Below you will find 10 crystals that contain tellurium. Their effective hole mass, formation energy and volume per atom were calculated with PBEsol, and the unnamed code was the program used.

```
crystal       structure  hole mass (mₑ)  formation energy (eV/atom)  volume per atom (Å³)
Sc4TeSeC2           R3m             0.6                     -0.5470                21.683
Zn3Cd2TeS4         Imm2             0.5                     -0.6398                22.900
Mg5TeSe4          I-4m2             0.7                     -1.1257                27.486
ZnCd7Te8           P3m1             0.2                     -0.3777                33.324
Ga2CuAgTe2S2         C2             0.1                     -0.3479                23.599
Zn6Te4SeS         P-4m2             0.2                     -0.4816                25.392
Cd4TeSe2S            Pm             0.2                     -0.5246                28.607
MgZnHgTe3          C222             0.2                     -0.4398                31.794
Zn5CdTe3Se3        P31m             0.2                     -0.5029                25.998
MgCdTe2           P-4m2             0.3                     -0.6008                33.749
```

Next, compare formation energy and effective hole mass. In this table, a higher formation energy usually goes along with a smaller effective hole mass. Looking closely, Sc4TeSeC2 and Zn3Cd2TeS4 do not fit the pattern. The formation energy is -0.5470 eV/atom for Sc4TeSeC2 and -0.6398 eV/atom for Zn3Cd2TeS4, while the effective hole mass is 0.6 mₑ for Sc4TeSeC2 and 0.5 mₑ for Zn3Cd2TeS4, so the effective hole mass of Sc4TeSeC2 is larger. Among these crystals, Mg5TeSe4 has the largest effective hole mass (0.7 mₑ). The smallest value, 0.1 mₑ, is found for Ga2CuAgTe2S2.